**Calculated distance to the site's neighbours and change in volume per atom of point defects in crystals that contain selenium**

For each of 6 point defects in crystals that contain selenium, the workflow calculated the distance to the site's neighbours and change in volume per atom with BEEF-vdW, using VASP. The results are collected in the following table.

| crystal | crystal structure | defect | mean distance to neighbours (Å) | change in volume (%) |
|---|---|---|---|---|
| CdSe | rock salt | Bi-doped, cell of 32 atoms | 3.1025 | 3.62 |
| BeSe | zinc blende | Bi-doped, cell of 54 atoms | 2.4556 | 1.53 |
| CdAg2SnSeS3 | Cm | Hg-doped, cell of 32 atoms | 2.6757 | 1.47 |
| WSe2 | P6_3/mmc | Si-doped, cell of 24 atoms | 2.5167 | 1.23 |
| MgSe | zinc blende | Cl-doped, cell of 54 atoms | 2.7027 | 0.78 |
| Pd3Se4 | I4_1/amd | Cl-doped, cell of 28 atoms | 2.6669 | 0.16 |

Looking at the distance to the site's neighbours column, Bi-doped CdSe stands at the top with 3.1025 Å, whereas Bi-doped BeSe, at 2.4556 Å, has the smallest distance to the site's neighbours of the table. Within this set of crystals, the distance to the site's neighbours does not depend on the change in volume per atom in any evident manner.